For 10 crystals of three elements, the mean nearest-neighbour distance, density and formation energy were calculated with SevenNet-0. The calculations were performed with SevenNet 0.13.0, and the results are collected in the table. The mean atomic mass is given for reference and is derived from the chemical formula alone.

| crystal | structure | mean nearest-neighbour distance (Å) | density (g/cm³) | formation energy (eV/atom) | mean atomic mass (u) |
|---|---|---|---|---|---|
| LuTaO4 | P2/c | 1.984 | 9.2 | −3.34 | 69.99 |
| MnNi2Pd | I4/mmm | 2.609 | 9.0 | −0.08 | 69.69 |
| MgZrHf2 | Pmm2 | 3.103 | 8.8 | 0.07 | 118.13 |
| ScRu3C | Pm-3m | 2.212 | 8.8 | −0.32 | 72.04 |
| LiMnPd2 | Heusler | 2.656 | 7.9 | −0.36 | 68.68 |
| LiCo6P4 | P-6m2 | 2.261 | 6.5 | −0.66 | 44.04 |
| Ag3BO3 | R-3c | 1.715 | 6.2 | −0.93 | 54.63 |
| GaInTe3 | P6_3/mmc | 2.854 | 5.7 | −0.20 | 113.47 |
| Mg2SnO4 | Pbam | 2.050 | 4.8 | −2.26 | 33.05 |
| Al6CoNi2 | I4/mmm | 2.429 | 4.2 | −0.49 | 37.58 |

With 3.103 Å, MgZrHf2 has the largest mean nearest-neighbour distance of all crystals in the table, whereas the mean nearest-neighbour distance of Ag3BO3 is smallest, at 1.715 Å. Where the mean nearest-neighbour distance is larger, the formation energy is mostly higher too. Counter to this tendency, the formation energy of Al6CoNi2 (−0.49 eV/atom) is lower than that of ScRu3C (−0.32 eV/atom), even though the mean nearest-neighbour distance of Al6CoNi2 is larger (2.429 Å vs 2.212 Å).